**Crystals of space group Pm-3m that contain oxygen and their calculated band gap, shear modulus and transverse speed of sound**

For 6 crystals of space group Pm-3m that contain oxygen, the band gap, shear modulus and transverse speed of sound were calculated with LDA, using Quantum ESPRESSO. The results are given in the table below.

\begin{tabular}{lrrr}
\hline
crystal & band gap (eV) & shear modulus (GPa) & transverse speed of sound (km/s) \\
\hline
Ba3CdO4 & 0.00 & 39.4 & 2.45 \\
Ba3MgO4 & 0.47 & 45.4 & 2.84 \\
BaSr3O4 & 2.16 & 55.4 & 3.16 \\
Ca4Se3O & 1.78 & 42.6 & 3.31 \\
Ca4SeO3 & 2.49 & 62.9 & 4.16 \\
Mg3ZnO4 & 2.46 & 119.9 & 5.10 \\
\hline
\end{tabular}

The band gap ranges from 0.00 eV for Ba3CdO4 to 2.49 eV for Ca4SeO3. As a general tendency, the band gap is larger where the transverse speed of sound is higher. One exception concerns Ca4Se3O and BaSr3O4. The transverse speed of sound is higher for Ca4Se3O (3.31 km/s) than for BaSr3O4 (3.16 km/s), while the band gap of Ca4Se3O, at 1.78 eV, is smaller than that of BaSr3O4, at 2.16 eV.